I ran PBEsol calculations in the unnamed plane-wave code for 8 crystals that contain copper, and the table gives the mean nearest-neighbour distance, density and formation energy that came out of them. The mean atomic mass is given by the formula and does not depend on the calculations.

| crystal | mean nearest-neighbour distance (Å) | mean atomic mass (u) | density (g/cm³) | formation energy (eV/atom) |
|---|---|---|---|---|
| Ta2NbCo2Cu (I4/mmm) | 2.646 | 106.04 | 12.62 | -0.0462 |
| AlCuW (Imma) | 2.526 | 91.46 | 11.49 | -0.1019 |
| NiCu4Ag2Pt (P4/mmm) | 2.552 | 90.46 | 11.57 | 0.0490 |
| TiNbAl5Cu2Rh5 (P4mm) | 2.571 | 65.52 | 8.03 | -0.7346 |
| CoCu4 (I4/m) | 2.495 | 62.62 | 9.33 | 0.1324 |
| CoCu3 (Cmcm) | 2.436 | 62.39 | 9.31 | 0.1128 |
| Ni2Cu2N (P4/mmm) | 2.006 | 51.70 | 8.29 | 0.1923 |
| Cu2PdO4 (I4_1/a) | 1.876 | 42.50 | 6.88 | -0.4879 |

A higher density usually goes with a higher mean atomic mass here. The tendency does not hold for CoCu3 and TiNbAl5Cu2Rh5. The density of CoCu3 is 9.31 g/cm³ and that of TiNbAl5Cu2Rh5 is 8.03 g/cm³, but the mean atomic mass of CoCu3, 62.39 u, is lower than the 65.52 u of TiNbAl5Cu2Rh5. Compared with CoCu3, TiNbAl5Cu2Rh5 has the heavier atoms and still the lower density, because its volume per atom of 13.543 Å³ exceeds the 11.125 Å³ of CoCu3. Of all the crystals here, Ta2NbCo2Cu has the highest density (12.62 g/cm³), while Cu2PdO4 has the lowest (6.88 g/cm³).